## Table of volume per atom, density, formation energy and band gap for crystals that contain aluminium

This data set lists the volume per atom, density, formation energy and band gap of 13 crystals that contain aluminium. All values were calculated with LDA in GPAW.

```
crystal	structure	volume per atom (Å³)	density (g/cm³)	formation energy (eV/atom)	band gap (eV)
AlCdPS	R3m	21.6	3.90	-0.6719	1.8
InAlN2	I-42d	12.4	5.70	-0.9130	1.5
Al3GaP4	P-43m	20.1	2.84	-0.5535	1.5
AlP	zinc blende	20.1	2.40	-0.6113	1.4
Al2InAsP2	I-4m2	22.3	3.80	-0.4286	1.4
Al3CuAs2S2	P-4m2	19.9	3.74	-0.6685	1.2
Al4AsP3	Pmm2	20.6	2.77	-0.5718	1.2
AlGaCu2S4	I-42m	17.8	4.11	-0.8089	0.9
Al4GaIn3As8	Amm2	24.0	4.84	-0.3432	0.8
Al4SbAs2P	P-42m	23.2	3.68	-0.3885	0.6
Zn2Al2S5	P-3m1	16.6	3.84	-0.9317	0.2
CsYAl8	C2/m	21.3	3.42	-0.0695	0.0
Al3CoNiRu	P4mm	11.8	7.01	-0.6694	0.0
```

The values of volume per atom span from 11.8 Å³ (Al3CoNiRu) up to 24.0 Å³ (Al4GaIn3As8). On the whole, volume per atom and formation energy rise together: where the volume per atom is larger, the formation energy tends to be higher as well. The trend does not hold for AlCdPS and Al3GaP4. Although AlCdPS has the larger volume per atom of the two (21.6 Å³ versus 20.1 Å³), its formation energy of -0.6719 eV/atom is lower than that of Al3GaP4 (-0.5535 eV/atom). For AlCdPS and CsYAl8, the volume per atom is much the same, 21.6 Å³ as against 21.3 Å³. The formation energy is not: -0.6719 eV/atom for AlCdPS and -0.0695 eV/atom for CsYAl8. Averaged over the 5 entries that contain arsenic, the volume per atom is 22.0 Å³, compared with 17.7 Å³ for the rest.

As is usual for LDA, the calculated band gaps here are likely to be smaller than measured values.